Computed volume per atom and density of crystals that contain cadmium

Calculated values of volume per atom and density follow for 14 crystals that contain cadmium. Method: PBE. Program: the unnamed code. Mean atomic mass is included for reference. It is derived from the formula alone.

```
crystal             structure  mean atomic mass (u)  volume per atom (Å³)  density (g/cm³)
Cd7S                    P-3m1                   102                  23.0             7.39
CdCuI3       cubic perovskite                   111                  32.6             5.67
NaCdF4                 P4/mmm                    35                  19.3             3.03
Cd2Se                   F-43m                   101                  26.7             6.29
Be2CdTe3                I-4m2                    86                  26.7             5.31
Cd2S                   I4/mmm                    86                  33.5             4.24
CdS5                   P6/mmm                    45                  24.8             3.04
CdS                        P1                    72                  26.0             4.61
Rb2Cd                  P4/nmm                    94                  60.2             2.61
NbCd3Rh                 Pm-3m                   107                  24.6             7.20
Mg3CdSe4               Pmn2_1                    63                  27.7             3.76
Be4Cd4Te5O3                P1                    73                  28.1             4.33
CdSb2O2                P6/mmm                    78                  22.1             5.82
Mg3Cd2Te3               Pm-3m                    85                  27.4             5.15
```

In most cases, a higher density goes with a higher mean atomic mass. CdS and Rb2Cd go against this. CdS has the higher density (4.61 g/cm³ against 2.61 g/cm³), yet its mean atomic mass is lower: 72 u against 94 u. More room per atom explains the result. The volume per atom is 60.2 Å³ for Rb2Cd and 26.0 Å³ for CdS. With density equal to mean atomic mass over volume per atom, Rb2Cd ends up less dense than CdS despite its heavier atoms. The density ranges from 2.61 g/cm³ for Rb2Cd to 7.39 g/cm³ for Cd7S.